# Comparing crystals of four elements by formation energy, density of states near the Fermi level and volume per atom

For 10 crystals of four elements, we calculated the formation energy, density of states near the Fermi level and volume per atom with PBE, using VASP, and gathered the results in the table. Unlike the other properties, the mean atomic mass needs no calculation beyond simple arithmetic, since it comes straight from the formula.

| crystal | structure | mean atomic mass (u) | formation energy (eV/atom) | DOS within 0.2 eV of the Fermi level (states/eV per atom) | volume per atom (Å³) |
|---|---|---|---|---|---|
| Cu2MoSnTe6 | R3 | 110.7 | 0.01 | 0.57 | 28.3 |
| LaTiBi2O6 | R3 | 70.1 | -2.14 | 0.22 | 15.2 |
| MnFeNi3Pd3 | Amm2 | 75.8 | -0.11 | 0.70 | 13.1 |
| BaTiAl4Au4 | P4mm | 108.1 | -0.42 | 0.59 | 20.6 |
| PdPt5SiGe2 | Pm | 139.5 | -0.45 | 0.23 | 15.5 |
| ZrTaNb2N4 | P4mm | 64.3 | -1.16 | 0.42 | 11.1 |
| TaNb2VSi4 | Pmm2 | 66.3 | -0.32 | 0.44 | 15.4 |
| RbLaAl2Ge2 | Pmm2 | 70.6 | -0.27 | 0.48 | 26.6 |
| AuBiTeSe | R3m | 153.1 | -0.11 | 0.31 | 26.8 |
| K2Pb2CS | P3m1 | 89.4 | 0.24 | 0.80 | 29.6 |

Of all the crystals here, K2Pb2CS has the largest volume per atom (29.6 Å³) and ZrTaNb2N4 the smallest (11.1 Å³). Look down the table and a trend appears: crystals whose formation energy is higher usually have a volume per atom that is larger. The trend does not hold for MnFeNi3Pd3 and BaTiAl4Au4. With -0.11 eV/atom against -0.42 eV/atom, MnFeNi3Pd3 is the one whose formation energy is higher, but its volume per atom is smaller (13.1 Å³ against 20.6 Å³).